Crystals that contain sulfur: mean nearest-neighbour distance, density and maximum zone-centre phonon frequency without LO shift

The table below lists the mean nearest-neighbour distance, density and maximum zone-centre phonon frequency without LO shift of 11 crystals that contain sulfur, calculated with PET-MAD-S 1.6+D3(BJ) in UPET.

| crystal | structure | mean nearest-neighbour distance (Å) | density (g/cm³) | max. phonon at Γ, no LO shift (cm⁻¹) |
|---|---|---|---|---|
| In4TeSe2S | R3m | 2.67 | 5.4 | 263.7 |
| In3TeSeS | Cm | 2.62 | 5.3 | 296.6 |
| AuSbS3 | C2/c | 2.43 | 6.1 | 328.7 |
| Sb2S3 | Pnma | 2.51 | 4.6 | 330.5 |
| Ga2SeS | R3m | 2.39 | 4.6 | 340.2 |
| Mg2TeS | P3m1 | 2.53 | 3.2 | 353.9 |
| HfSn4Se2S8 | P3m1 | 2.59 | 5.0 | 361.8 |
| SnS2 | R-3m | 2.57 | 4.4 | 370.9 |
| NbReMoS6 | Cm | 2.40 | 5.8 | 414.9 |
| Cd2SbPS6 | Cm | 2.29 | 4.1 | 527.0 |
| SiPbCS | R3m | 2.03 | 5.3 | 974.0 |

As a rule, though with some exceptions, the crystals with the larger mean nearest-neighbour distances have the lower maximum zone-centre phonon frequencies without LO shift. Not every pair follows the pattern. For HfSn4Se2S8 and AuSbS3, the mean nearest-neighbour distances are 2.59 Å and 2.43 Å, so HfSn4Se2S8 has the larger mean nearest-neighbour distance, yet the maximum zone-centre phonon frequencies without LO shift are 361.8 cm⁻¹ and 328.7 cm⁻¹, and the maximum zone-centre phonon frequency without LO shift of HfSn4Se2S8 is the higher one. A further case of this kind is SnS2 compared with Ga2SeS. Although SnS2 has the larger mean nearest-neighbour distance of the two, at 2.57 Å against 2.39 Å, its maximum zone-centre phonon frequency without LO shift is higher, at 370.9 cm⁻¹ against 340.2 cm⁻¹. The maximum zone-centre phonon frequency without LO shift ranges from 263.7 cm⁻¹ for In4TeSe2S to 974.0 cm⁻¹ for SiPbCS.